### Elemental crystals: bulk modulus, c-axis thermal expansion coefficient at 300 K and entropy at 298 K

Calculations with PET-OMAD-S, run in UPET 0.3.1, provide the bulk modulus, c-axis thermal expansion coefficient at 300 K and entropy at 298 K of the 9 elemental crystals listed below.

```
crystal,structure,bulk modulus (GPa),c-axis thermal expansion coefficient at 300 K (×10⁻⁶/K),entropy at 298 K (J/(K·mol of atoms))
Os,hcp,384.0,5.89,31.2
Ir,R-3m,370.1,7.10,34.8
Ag,P6_3/mmc,113.0,10.62,40.9
Rh,R-3m,287.4,11.16,30.3
Lu,hcp,47.5,13.14,49.3
Cu,R-3m,151.9,16.95,31.9
Cu,P6_3/mmc,152.0,17.10,32.0
Ti,P6/mmm,101.9,28.00,30.2
As,R-3m,52.9,62.44,36.2
```

- The extremes of the bulk modulus in this set are Os, at 384.0 GPa, and Lu, at 47.5 GPa, the former being the highest and the latter the lowest.
- As a rule, those crystals whose bulk modulus is higher have a c-axis thermal expansion coefficient at 300 K that is smaller.
- Not every crystal fits. Cu (P6_3/mmc) has a higher bulk modulus than Ag (152.0 GPa against 113.0 GPa), but a larger c-axis thermal expansion coefficient at 300 K (17.10 ×10⁻⁶/K against 10.62 ×10⁻⁶/K).
- Similarly, whereas Ti has a higher bulk modulus than Lu (101.9 GPa and 47.5 GPa respectively), the c-axis thermal expansion coefficient at 300 K of Ti is larger than that of Lu, with values of 28.00 ×10⁻⁶/K and 13.14 ×10⁻⁶/K.